### Computed minimum direct gap, surface energy, electron affinity and ionisation energy of selected films that contain sodium

This entry collects calculated values of the minimum direct gap, surface energy, electron affinity and ionisation energy for 9 films that contain sodium. All calculations were carried out in SIESTA at the LDA level.

| crystal | crystal structure | film | minimum direct gap (eV) | surface energy (J/m²) | electron affinity (eV) | ionisation energy (eV) |
|---|---|---|---|---|---|---|
| Na2Te(111) | antifluorite | 8.4 Å | 2.4 | 0.3 | 1.78 | 4.16 |
| NaCl(001) | rock salt | 8.4 Å | 5.3 | 0.3 | 1.33 | 6.63 |
| Na3Bi(0001) | P6_3/mmc | 4.8 Å | 0.3 | 0.4 | 2.19 | 2.47 |
| Na3P(0001) | P6_3/mmc | 17.5 Å | 0.6 | 0.4 | 1.83 | 2.44 |
| NaTlF2(11-20) | R-3m | 5.2 Å | 2.3 | 0.5 | 2.57 | 4.87 |
| NaBiF4(11-20) | R-3m | 6.0 Å | 3.7 | 0.6 | 2.78 | 6.34 |
| NaH(110) | rock salt | 10.2 Å | 3.5 | 0.6 | 1.33 | 4.10 |
| NaSnP(11-20) | P6_3mc | 7.7 Å | 1.0 | 0.7 | 2.68 | 3.69 |
| NaAlSeS(11-20) | R3m | 5.4 Å | 1.6 | 0.7 | 2.97 | 4.57 |

The largest minimum direct gap in the table belongs to NaCl(001) (5.3 eV), the smallest to Na3Bi(0001) (0.3 eV). A tendency can be seen for the ionisation energy to be higher in those crystals whose minimum direct gap is larger. NaH(110) and NaTlF2(11-20) illustrate that the relation is not strict: NaH(110) has the larger minimum direct gap of the two (3.5 eV against 2.3 eV), yet the lower ionisation energy (4.10 eV against 4.87 eV).